The values in this table are calculated minimum direct gaps for 10 crystals that contain oxygen, obtained with PBEsol as implemented in GPAW. Before these calculations, all structures had been relaxed with r2SCAN. Mean atomic masses come from the formulas, not from the calculations.

```
crystal	structure	minimum direct gap (eV)	mean atomic mass (u)
TaNbO5	Immm	1.8	50.55
SnO2	rutile	0.7	50.24
LiHf2AlO6	Pmm2	2.6	48.69
HfGe3O8	C2/m	2.0	43.70
BaSr2Ti3O9	P-3m1	2.0	40.01
GeO2	P4_12_12	3.4	34.88
LaNbSi2O8	I-4m2	2.4	34.66
SiGeO4	P-6m2	4.3	27.45
KCaCO3F	P-6m2	4.4	22.60
SiO2	P3_221	6.2	20.03
```

At 6.2 eV, the minimum direct gap of SiO2 is the largest in the table. The smallest is that of SnO2, at 0.7 eV. A higher mean atomic mass is, as a rule, accompanied by a smaller minimum direct gap. The tendency does not hold for LiHf2AlO6 and BaSr2Ti3O9. Although the mean atomic mass of LiHf2AlO6, 48.69 u, is higher than that of BaSr2Ti3O9, 40.01 u, its minimum direct gap of 2.6 eV is larger than the 2.0 eV of BaSr2Ti3O9. Splitting the table gives a mean minimum direct gap of 4.3 eV for the 3 crystals that contain silicon and 2.4 eV for all others.